## Crystals of space group I-4m2 that contain oxygen: mean nearest-neighbour distance, transverse speed of sound and elastic constant C33

For each of 6 crystals of space group I-4m2 that contain oxygen, the mean nearest-neighbour distance, transverse speed of sound and elastic constant C33 were calculated with PET-MAD-S 1.6 in UPET and entered in the table below.

| crystal | mean nearest-neighbour distance (Å) | transverse speed of sound (km/s) | C33 (GPa) |
|---|---|---|---|
| NbWO4 | 1.992 | 3.19 | 319.57 |
| NbInSi2O8 | 1.704 | 4.37 | 473.68 |
| MgZn4O5 | 1.970 | 2.84 | 164.04 |
| InSi2SbO8 | 1.707 | 4.25 | 473.42 |
| LaLuV2O8 | 1.818 | 2.69 | 273.79 |
| VInSi2O8 | 1.695 | 4.23 | 450.57 |

The elastic constant C33 and the transverse speed of sound broadly go together: crystals whose elastic constant C33 is higher mostly have a higher transverse speed of sound. A departure from this is found for LaLuV2O8 and MgZn4O5. Although the elastic constant C33 of LaLuV2O8 is higher (273.79 GPa versus 164.04 GPa), its transverse speed of sound is lower (2.69 km/s versus 2.84 km/s).